### Calculated maximum zone-centre phonon frequency without LO shift, longitudinal speed of sound and density for crystals of space group Cm

We ran MACE-MPA-0 calculations in MACE for 13 crystals of space group Cm, and the table shows the resulting maximum zone-centre phonon frequency without LO shift, longitudinal speed of sound and density.

```
crystal     max. phonon at Γ, no LO shift (cm⁻¹)  longitudinal speed of sound (km/s)  density (g/cm³)
ZnSiO3                                    989.66                                 5.9             4.49
W4MoC5                                    616.89                                 7.3            14.44
AlGaIn2Se6                                250.47                                 3.6             5.22
TaSi3Ge2C2                                694.85                                 5.2             6.33
Ge7C                                      458.83                                 4.6             5.34
Cd4B3SbO10                               1291.61                                 4.7             5.51
Sc3Al2GaN6                                710.14                                 7.5             3.77
Al4Ga2As5P                                390.41                                 5.7             3.91
AlSbP2                                    380.11                                 4.2             3.62
GaCd2CuTe4                                180.87                                 3.2             5.53
Al5CoPt                                   360.16                                 5.2             6.37
YGa5N6                                    649.55                                 5.9             5.75
Zr2Sn2SeS7                                306.61                                 4.0             4.06
```

On the whole, maximum zone-centre phonon frequency without LO shift and longitudinal speed of sound rise together here: a higher maximum zone-centre phonon frequency without LO shift usually comes with a higher longitudinal speed of sound. One exception is Cd4B3SbO10. Its maximum zone-centre phonon frequency without LO shift is higher than that of W4MoC5 (1291.61 cm⁻¹ against 616.89 cm⁻¹), yet its longitudinal speed of sound is lower (4.7 km/s against 7.3 km/s). The highest longitudinal speed of sound in this set belongs to Sc3Al2GaN6 (7.5 km/s). The lowest belongs to GaCd2CuTe4 (3.2 km/s).